**Maximum zone-centre phonon frequency without LO shift and volume per atom in crystals of space group Immm**

For this comparison I took 9 crystals of space group Immm and calculated their maximum zone-centre phonon frequency without LO shift and volume per atom with MACE-MPA-0, using MACE 0.3.16. No calculation lies behind the mean atomic mass. The formula fixes it.

```
crystal     max. phonon at Γ, no LO shift (cm⁻¹)  volume per atom (Å³)  mean atomic mass (u)
CuAgBi2                                   151.74                 24.50                 147.3
Mn2Ru3                                    186.84                 13.23                  82.6
Au8S                                      233.22                 19.70                 178.6
NaLiCu2Se2                                324.43                 25.91                  52.5
ZrNbGe2S8                                 340.81                 21.09                  48.8
Ta2NbC3                                   627.42                 11.28                  81.8
Hf2GeO6                                   640.81                 10.35                  58.4
HfTiTa2O8                                 663.58                 11.90                  59.7
Sc2TaNbO8                                 762.59                 12.24                  41.0
```

- If I sort the table by volume per atom, NaLiCu2Se2 comes out on top at 25.91 Å³ and Hf2GeO6 at the bottom at 10.35 Å³.
- As a rule of thumb, the volume per atom and the maximum zone-centre phonon frequency without LO shift pull in opposite directions here: where the volume per atom is larger, the maximum zone-centre phonon frequency without LO shift tends to be lower.
- NaLiCu2Se2 and Mn2Ru3 break the pattern. With 25.91 Å³, NaLiCu2Se2 has the larger volume per atom (against 13.23 Å³ for Mn2Ru3), while its maximum zone-centre phonon frequency without LO shift of 324.43 cm⁻¹ is higher than the 186.84 cm⁻¹ of Mn2Ru3.